**Calculated values of band gap and effective hole mass for crystals that contain nitrogen**

Calculations with LDA, performed in CP2K, yield the band gap and effective hole mass of the 12 crystals that contain nitrogen listed below. All calculations use structures relaxed beforehand with r2SCAN. It should be kept in mind that these calculations say nothing about whether all of the crystals can be made. Several of them exist only on paper.

```
crystal,band gap (eV),hole mass (mₑ)
YGaIn2N4 (Pm),0.63,1.986
GaBN2 (P3m1),3.04,0.723
AlN (wurtzite),4.35,0.682
Al2Ga3N5 (I-4m2),2.59,0.503
Sc4AlInN6 (C2/m),0.84,0.491
Sc4AlIn3N8 (Pm),1.01,0.476
YSc4InN6 (Cm),0.47,0.406
YScInN3 (I4mm),0.54,0.370
YScAl2N4 (Pmmm),0.60,0.359
Ga3InN4 (Cm),0.90,0.356
YScAl2N4 (P4/mmm),0.32,0.262
In2BN3 (P6_3mc),0.46,0.201
```

The effective hole mass ranges from 0.201 mₑ for In2BN3 to 1.986 mₑ for YGaIn2N4. The effective hole mass and the band gap tend to rise together across the table.

Of YGaIn2N4 and Al2Ga3N5, it is YGaIn2N4 that has the larger effective hole mass (1.986 mₑ, against 0.503 mₑ for Al2Ga3N5). Its band gap, however, is smaller: 0.63 eV against 2.59 eV. A further exception is YSc4InN6, whose effective hole mass of 0.406 mₑ is larger than the 0.356 mₑ of Ga3InN4, while its band gap of 0.47 eV is smaller than that of Ga3InN4 (0.90 eV). Averaged over the 4 crystals that contain gallium, the effective hole mass is 0.892 mₑ, compared with 0.406 mₑ for the others.